Maximum gap near the Fermi level and substitution energy of point defects in crystals that contain tin

We report here the maximum gap near the Fermi level and substitution energy of 9 point defects in crystals that contain tin, as calculated at the r2SCAN level in VASP 6.6.1.

| crystal | crystal structure | defect | max. gap near the Fermi level (eV) | substitution energy (eV) |
|---|---|---|---|---|
| Sr4SnO6 | R-3c | In-doped, cell of 44 atoms | 3.67 | 2.414 |
| SrSnB2O6 | R-3 | In-doped, cell of 40 atoms | 4.38 | 2.376 |
| BeCdSn2P4 | I-4 | Sb-doped, cell of 32 atoms | 0.96 | 1.576 |
| Si7SnC8 | F-43m | Al-doped, cell of 32 atoms | 1.83 | 1.383 |
| Sc2Au2GeSn | P-4m2 | Mg-doped, cell of 24 atoms | 0.24 | 1.381 |
| ZnSnP2 | I-42d | Nb-doped, cell of 32 atoms | 0.30 | 0.389 |
| Si2GeSn | P-4m2 | As-doped, cell of 32 atoms | 0.43 | 0.383 |
| Hf2Sn2TeS7 | Cm | Sc-doped, cell of 24 atoms | 0.22 | 0.317 |
| TiSn3Se4S4 | Cm | Br-doped, cell of 24 atoms | 0.46 | -0.735 |

At 4.38 eV, the maximum gap near the Fermi level of In-doped SrSnB2O6 is the largest in the set. The smallest value, 0.22 eV, belongs to Sc-doped Hf2Sn2TeS7. In general, the maximum gap near the Fermi level tends to be larger where the substitution energy is higher. Mg-doped Sc2Au2GeSn and Br-doped TiSn3Se4S4 depart from this pattern: with 1.381 eV against -0.735 eV, Mg-doped Sc2Au2GeSn has the higher substitution energy, yet its maximum gap near the Fermi level of 0.24 eV is smaller than the 0.46 eV found for Br-doped TiSn3Se4S4.

Defect energies refer to neutral defects and to atoms exchanged with the pure elements.